Crystals with the Heusler structure compared by maximum zone-centre phonon frequency without LO shift and lattice parameter a

Using the unnamed code with PBE, we obtained the maximum zone-centre phonon frequency without LO shift and lattice parameter a of 14 crystals with the Heusler structure, listed in the table below.

| crystal | max. phonon at Γ, no LO shift (cm⁻¹) | a (Å) |
|---|---|---|
| LiZn2Ru | 387.62 | 6.02 |
| TiCr2Mo | 304.08 | 6.03 |
| TiRe2Mo | 275.37 | 6.25 |
| TiMn2Mo | 275.03 | 5.95 |
| TiCo2Mo | 239.33 | 6.00 |
| MnNi2Ge | 235.85 | 5.81 |
| TaZn2Ru | 233.16 | 6.16 |
| MnInNi2 | 215.37 | 6.06 |
| Ta2InMo | 189.19 | 6.63 |
| ZnCu2Ag | 187.36 | 6.08 |
| VNi2Sb | 185.54 | 6.07 |
| ZnCd2Ag | 118.82 | 6.73 |
| GdLuIn2 | 113.84 | 7.51 |
| ZnIn2Ag | 89.68 | 7.06 |

In most pairs of crystals, the one with the larger lattice parameter a has the lower maximum zone-centre phonon frequency without LO shift. Compare TiCr2Mo and MnNi2Ge: the lattice parameter a is 6.03 Å for TiCr2Mo and 5.81 Å for MnNi2Ge, while the maximum zone-centre phonon frequency without LO shift is 304.08 cm⁻¹ and 235.85 cm⁻¹. Against the tendency, the maximum zone-centre phonon frequency without LO shift of TiCr2Mo is higher. Another exception appears for TiRe2Mo and MnInNi2. The lattice parameter a of TiRe2Mo is larger (6.25 Å against 6.06 Å), while its maximum zone-centre phonon frequency without LO shift of 275.37 cm⁻¹ is higher than the 215.37 cm⁻¹ of MnInNi2. Among the 3 crystals that contain silver, the maximum zone-centre phonon frequency without LO shift averages 131.95 cm⁻¹. Outside this group the average is 241.31 cm⁻¹. With lattice parameters a of 6.02 Å and 6.07 Å, LiZn2Ru and VNi2Sb are close in lattice parameter a. Their maximum zone-centre phonon frequencies without LO shift differ clearly, at 387.62 cm⁻¹ and 185.54 cm⁻¹. The maximum zone-centre phonon frequency without LO shift is highest for LiZn2Ru at 387.62 cm⁻¹ and lowest for ZnIn2Ag at 89.68 cm⁻¹.